The table lists 6 crystals that contain chlorine with their formation energy and band gap. We calculated these values with LDA, using GPAW. The mean atomic mass is not a computed result. It follows directly from the chemical formula.

| crystal | structure | mean atomic mass (u) | formation energy (eV/atom) | band gap (eV) |
|---|---|---|---|---|
| ZrCl | zinc blende | 63.34 | -0.492 | 0.000 |
| BiTeCl | P6_3mc | 124.01 | -0.650 | 0.958 |
| AlCdS2Cl | P2/m | 47.79 | -0.871 | 1.259 |
| Li2Cl3 | R-3c | 24.05 | -1.459 | 0.000 |
| Li2BiCl5 | I4/m | 50.01 | -1.527 | 2.064 |
| Rb2ICl | R-3m | 83.32 | -1.942 | 3.621 |

In most cases, the crystals with a higher formation energy have a smaller band gap. BiTeCl and Li2Cl3 run against this trend. BiTeCl has the higher formation energy (-0.650 eV/atom against -1.459 eV/atom). Yet its band gap is larger (0.958 eV against 0.000 eV).